**Maximum atomic spin moment, change in volume per atom and distance to the site's neighbours of point defects in crystals that contain oxygen from calculation**

Using SIESTA 5.4.2, we computed the maximum atomic spin moment, change in volume per atom and distance to the site's neighbours of 6 point defects in crystals that contain oxygen at the AM05 level. The results are listed in the table.

| crystal | crystal structure | defect | max. spin moment of an atom (μB) | change in volume (%) | mean distance to neighbours (Å) |
|---|---|---|---|---|---|
| HfO2 | P4_2/nmc | Nb-doped, −2% biaxial strain in the (001) plane, cell of 24 atoms | 0.7 | -0.448 | 2.00 |
| Li3CrO4 | Pmn2_1 | 6.25% F | 1.7 | 0.106 | 1.91 |
| ZnO | zinc blende | Pt-doped, cell of 32 atoms | 1.2 | 1.468 | 2.16 |
| Ba3Nb2O8 | R-3m | Hf-doped, cell of 26 atoms | 0.3 | 0.998 | 1.93 |
| SiO2 | I-4m2 | 20% Bi | 0.2 | 7.538 | 2.15 |
| RhBO3 | R-3c | Ru-doped, cell of 40 atoms | 0.7 | 0.185 | 2.02 |

With a distance to the site's neighbours of 2.16 Å, Pt-doped ZnO stands at the upper end of the range, while Li3CrO4 with 6.25% F, at 1.91 Å, marks the lower end. For the majority of entries, a crystal whose distance to the site's neighbours is larger than that of another also has a larger change in volume per atom. This trend is not without exceptions. Nb-doped HfO2 has a larger distance to the site's neighbours than Li3CrO4 with 6.25% F (2.00 Å against 1.91 Å), yet its change in volume per atom is smaller (-0.448 % against 0.106 %).